# Calculated outward shift of the neighbours and gap between filled and empty levels for point defects in crystals that contain oxygen

Using VASP with PBEsol, we calculated the outward shift of the neighbours and gap between filled and empty levels for 11 point defects in crystals that contain oxygen. The table shows what came out.

| crystal | crystal structure | defect | mean outward shift of neighbours (Å) | gap between filled and empty levels (eV) |
|---|---|---|---|---|
| Na2TaNbO6 | R-3 | Na-on-Nb antisite, cell of 40 atoms | 0.148 | 0.000 |
| Fe2Se3O9 | P6_3/m | Fe-on-Se antisite, cell of 28 atoms | 0.079 | 0.149 |
| Co3O4 | Fd-3m | Co vacancy (4-fold site), cell of 27 atoms | 0.075 | 0.000 |
| LiGaSiO4 | C2/m | Li vacancy, cell of 27 atoms | 0.053 | 0.000 |
| ZrTi2Pb3O9 | Pm | Zr-on-Pb antisite (4-fold site), cell of 30 atoms | 0.035 | 0.000 |
| ZrHfSiGeO8 | I-4 | Zr-on-Hf antisite, cell of 48 atoms | 0.015 | 4.221 |
| W3MoO12 | P4 | Mo-on-W antisite (site 3 of 3), cell of 32 atoms | -0.010 | 0.677 |
| Sn2SO3 | R-3m | S-on-Sn antisite (6-fold site), cell of 24 atoms | -0.018 | 1.666 |
| SiGeSn2O8 | Immm | Ge-on-Sn antisite, cell of 24 atoms | -0.090 | 1.123 |
| SiO2 | C2/c | Si vacancy (site 1 of 2), cell of 35 atoms | -0.091 | 0.510 |
| Na2SO4 | Cmcm | O vacancy (3-fold site), cell of 27 atoms | -0.199 | 4.397 |

Crystals with a larger outward shift of the neighbours mostly have a smaller gap between filled and empty levels. The Zr-on-Hf antisite in ZrHfSiGeO8 and the Si vacancy in SiO2 go against this. Although the Zr-on-Hf antisite in ZrHfSiGeO8 has the larger outward shift of the neighbours of the two, 0.015 Å against -0.091 Å, its gap between filled and empty levels is larger, 4.221 eV against 0.510 eV.